**Calculated values of lattice parameter c, volume per atom and density for crystals of space group R3m that contain arsenic**

For 9 crystals of space group R3m that contain arsenic, the table gives the lattice parameter c, volume per atom and density as we calculate them with SCAN, using GPAW 26.7.0.

```
crystal	c (Å)	volume per atom (Å³)	density (g/cm³)
GaInAs2	20.41	25.451	5.45
GaAlAs2	19.64	22.831	4.48
Ga2AsP	19.31	21.634	4.71
In2AsP	20.72	26.743	5.21
Ga2SbAs	20.44	25.623	5.45
AlGaSbAs	20.48	25.626	4.75
GaInSbAs	21.11	28.291	5.59
KAsCO	15.36	26.918	2.19
Ga2BiAs	20.88	26.982	6.51
```

The volume per atom ranges from 21.634 Å³ for Ga2AsP to 28.291 Å³ for GaInSbAs. As a tendency, the table pairs a larger volume per atom with a larger lattice parameter c. KAsCO and GaInAs2 go against this tendency. The volume per atom of KAsCO is larger (26.918 Å³ against 25.451 Å³), yet its lattice parameter c is smaller (15.36 Å against 20.41 Å). With almost equal volume per atom, 26.743 Å³ for In2AsP and 26.918 Å³ for KAsCO, the two crystals still differ clearly in lattice parameter c (20.72 Å and 15.36 Å). The mean volume per atom comes to 26.828 Å³ for the 3 crystals that contain indium and to 24.936 Å³ for the others.